## Calculated band gaps of crystals that contain lithium

The table below gives the band gaps of 7 crystals that contain lithium, calculated with HSE06@PBE in GPAW. Each structure had first been relaxed with PBE. The column of mean atomic mass follows directly from each formula rather than from the calculations.

| crystal | band gap (eV) | mean atomic mass (u) |
|---|---|---|
| NaLiTaNbS6 (R3) | 1.9 | 49.61 |
| Li8Te3O (Pm-3m) | 2.2 | 37.86 |
| Ba2LiReO6 (Fm-3m) | 3.4 | 56.38 |
| Li6I3N (I4/m) | 3.6 | 43.63 |
| LiIO4 (I4_1/a) | 4.1 | 32.97 |
| Li6ZnO4 (P4_2/nmc) | 5.3 | 15.55 |
| LiZnP2HO7 (P-1) | 6.4 | 20.61 |

There is a general tendency for a larger band gap to be accompanied by a lower mean atomic mass. Ba2LiReO6 is an exception: its band gap is larger than that of NaLiTaNbS6 (3.4 eV against 1.9 eV), yet its mean atomic mass is higher (56.38 u against 49.61 u). The largest band gap in the table belongs to LiZnP2HO7, at 6.4 eV, and the smallest to NaLiTaNbS6, at 1.9 eV.